This section collects elastic constant C13 and shear modulus for 10 crystals that contain vanadium. The values are results of MACE-MPA-0 calculations carried out with MACE 0.3.16.

```
crystal,C13 (GPa),shear modulus (GPa)
TaVC (P3m1),169,103.0
VBeAg2Se4 (I-4),40,15.2
VGaO3 (R3c),126,67.9
TiV2Si2C5 (R3m),149,76.3
V2CrO6 (I-42m),105,29.6
Nb5VN6 (P-6),166,83.3
Sc6VTe2 (P-62m),48,27.8
VAl3 (I4/mmm),56,80.3
Ti2V2WC5 (R-3m),226,185.9
LaGdV2O8 (I-4m2),81,38.6
```

The elastic constant C13 and the shear modulus tend to rise together: a higher elastic constant C13 usually comes with a higher shear modulus. An exception is found in VGaO3 and VAl3. The elastic constant C13 is 126 GPa for VGaO3 and 56 GPa for VAl3, so VGaO3 has the higher elastic constant C13, while its shear modulus, 67.9 GPa, is lower than that of VAl3, 80.3 GPa.